### A table of densities of states near the Fermi level for crystals of space group I4/mmm

Collected here are 8 crystals of space group I4/mmm together with their densities of states near the Fermi level, as calculated in VASP with BLYP. The calculations use crystal structures that had already been relaxed with another method, r2SCAN. Unlike the other columns, the mean atomic mass is not calculated but taken from the chemical formula.

| crystal | DOS within 0.2 eV of the Fermi level (states/eV per atom) | mean atomic mass (u) |
|---|---|---|
| Fe2PdPt5 | 1.20 | 149.2 |
| Fe2NiPt5 | 1.10 | 143.2 |
| MnFe2Pt5 | 0.93 | 142.8 |
| Fe2CoPt5 | 0.88 | 143.3 |
| Ti2Pd | 0.67 | 67.4 |
| Ti2VN3 | 0.57 | 31.4 |
| Sr2Ti2Sb2OF2 | 0.43 | 63.2 |
| CuAgSn | 0.32 | 96.7 |

Crystals with a higher mean atomic mass tend to have a higher density of states near the Fermi level as well. One exception is CuAgSn, which has a higher mean atomic mass than Ti2VN3 (96.7 u against 31.4 u) but a lower density of states near the Fermi level (0.32 states/eV per atom against 0.57 states/eV per atom).